The formation energy and Debye temperature given below for 9 crystals of space group C2/m were obtained from PET-OMat-S calculations performed with UPET.

```
crystal    formation energy (eV/atom)  elastic Debye temperature (K)
Al3In5P8                      −0.0402                          256.4
Al3NiPtRu                     −0.7929                          391.1
Fe2Ni2Mo                       0.0727                          398.7
MnCo3                          0.0620                          511.8
Ta5VC6                        −0.5952                          539.4
Ta4WMo3N8                     −0.7396                          605.3
Zr7HfC8                       −0.9260                          648.8
Zr7HfC6N2                     −1.1952                          656.2
Ti2AlN3                       −1.5171                          924.9
```

In most cases, a crystal whose Debye temperature is higher has a formation energy that is lower. Fe2Ni2Mo and Al3In5P8 depart from this trend: Fe2Ni2Mo has the higher Debye temperature (398.7 K against 256.4 K), yet its formation energy is higher (0.0727 eV/atom against −0.0402 eV/atom).